The table lists the density of states near the Fermi level and formation energy of 8 crystals of space group Pmn2_1, calculated with PBEsol in SIESTA. The mean atomic mass is not a calculated result but follows from the formula.

```
crystal,mean atomic mass (u),DOS within 0.2 eV of the Fermi level (states/eV per atom),formation energy (eV/atom)
GeSn2C,81,0.1,0.56
CdGeB2C,44,0.2,0.56
ZnGeB2C,34,0.2,0.48
HgGeB2C,61,0.2,0.48
CoAuSi2,78,0.3,-0.17
GaNi2As,66,0.4,-0.32
TiAl2Ni,40,0.7,-0.44
HfPtGe2,130,0.4,-0.52
```

In the series ZnGeB2C 0.48 eV/atom, CdGeB2C 0.56 eV/atom, HgGeB2C 0.48 eV/atom, one element moves down a group, but the formation energy does not change in one direction. Crystals with a higher formation energy mostly have a lower density of states near the Fermi level.

Compare TiAl2Ni with HfPtGe2: the formation energy is -0.44 eV/atom against -0.52 eV/atom, while the density of states near the Fermi level is 0.7 states/eV per atom against 0.4 states/eV per atom, so TiAl2Ni has the higher density of states near the Fermi level despite the higher formation energy. For the rest of the table the mean formation energy is -0.36 eV/atom, compared with 0.52 eV/atom for the 4 crystals that contain carbon.